**Calculated density and volume per atom for crystals with the cubic perovskite structure**

The table lists the density and volume per atom of 16 crystals with the cubic perovskite structure, calculated with PBE in the unnamed plane-wave code. We obtain the mean atomic mass from the formula, not from the calculations.

```
crystal	density (g/cm³)	volume per atom (Å³)	mean atomic mass (u)
CsPbBr3	4.5	43.3	115.96
NaCdI3	4.0	42.4	103.22
ZrSnTe3	5.6	35.2	118.55
SrSnSe3	4.9	30.2	88.65
PtTeSe3	7.6	24.6	111.92
TaCoS3	5.1	21.8	67.21
AgPdS3	4.7	21.8	62.09
TiAsS3	3.5	20.5	43.79
NaHgF3	4.9	19.0	56.11
RbWF3	5.9	18.3	65.26
BaZrO3	6.1	15.1	55.31
NbCrC3	4.2	14.2	36.19
BaTiO3	6.0	13.0	46.64
BePtC3	6.3	12.7	48.03
PbTiO3	8.1	12.5	60.61
LiBC3	2.2	8.0	10.76
```

The volume per atom ranges from 8.0 Å³ for LiBC3 to 43.3 Å³ for CsPbBr3. In most pairs of crystals, the one with the larger volume per atom also has the higher mean atomic mass. TiAsS3 and PbTiO3 go against this tendency: TiAsS3 has the larger volume per atom (20.5 Å³ against 12.5 Å³), yet its mean atomic mass is lower (43.79 u against 60.61 u). The 3 crystals that contain carbon have a mean volume per atom of 11.6 Å³, the others one of 24.4 Å³. Since PBE usually gives slightly larger volumes than measured, the calculated densities tend to be slightly low.